Overview of maximum atomic spin moment and maximum gap near the Fermi level in point defects in crystals that contain aluminium

Below are the maximum atomic spin moment and maximum gap near the Fermi level of 12 point defects in crystals that contain aluminium. All values come from PBE0 calculations run in VASP 6.6.1. Before the present calculations, each structure was relaxed with PBE.

| crystal | crystal structure | defect | max. spin moment of an atom (μB) | max. gap near the Fermi level (eV) |
|---|---|---|---|---|
| Al3SbAs2 | P3m1 | Sb vacancy (site 2 of 2), cell of 35 atoms | 0.064 | 0.8 |
| AlGa5As6 | Cm | Al-on-As antisite (site 2 of 4), cell of 36 atoms | 0.137 | 0.9 |
| AlGaSbAs | R3m | As-on-Ga antisite, +0.8% biaxial strain in the (0001) plane, cell of 28 atoms | 0.000 | 1.1 |
| AlInCdO4 | R3m | Ag-doped, cell of 28 atoms | 0.283 | 1.2 |
| Al7InAs2P6 | C2 | middle pair of Ge dopants, cell of 32 atoms | 0.000 | 1.6 |
| AlP | zinc blende | Cd-doped, cell of 54 atoms | 0.074 | 1.8 |
| GaAlN2 | R-3m | 12.5% C | 0.291 | 1.9 |
| Ga3AlN4 | P3m1 | C-doped, cell of 32 atoms | 0.320 | 2.5 |
| Al4GaN5 | C2/m | N interstitial, cell of 31 atoms | 0.247 | 2.9 |
| AlInO3 | P6_3/mmc | F interstitial, cell of 31 atoms | 0.539 | 3.1 |
| AlN | wurtzite | C-doped, cell of 36 atoms | 0.316 | 3.3 |
| ScAlMgO4 | R3m | Ti-doped, +0.5% biaxial strain in the (0001) plane, cell of 28 atoms | 0.866 | 4.3 |

- There is a positive tendency: where the maximum gap near the Fermi level is larger, the maximum atomic spin moment is usually larger.
- The tendency does not hold for Al7InAs2P6 (middle pair of Ge dopants) and the Al-on-As antisite in AlGa5As6. Although Al7InAs2P6 (middle pair of Ge dopants) has a larger maximum gap near the Fermi level (1.6 eV against 0.9 eV), its maximum atomic spin moment is smaller (0.000 μB against 0.137 μB).
- The comparison of Cd-doped AlP with Ag-doped AlInCdO4 gives another exception. Although Cd-doped AlP has a larger maximum gap near the Fermi level (1.8 eV versus 1.2 eV), its maximum atomic spin moment is smaller: 0.074 μB against 0.283 μB for Ag-doped AlInCdO4.
- At 4.3 eV, the maximum gap near the Fermi level of Ti-doped ScAlMgO4 is the largest in the set. The maximum gap near the Fermi level of the Sb vacancy in Al3SbAs2, 0.8 eV, is the smallest.
- Averaged over the 4 crystals that contain arsenic, the maximum gap near the Fermi level is 1.1 eV. For the rest of the table the mean is 2.6 eV.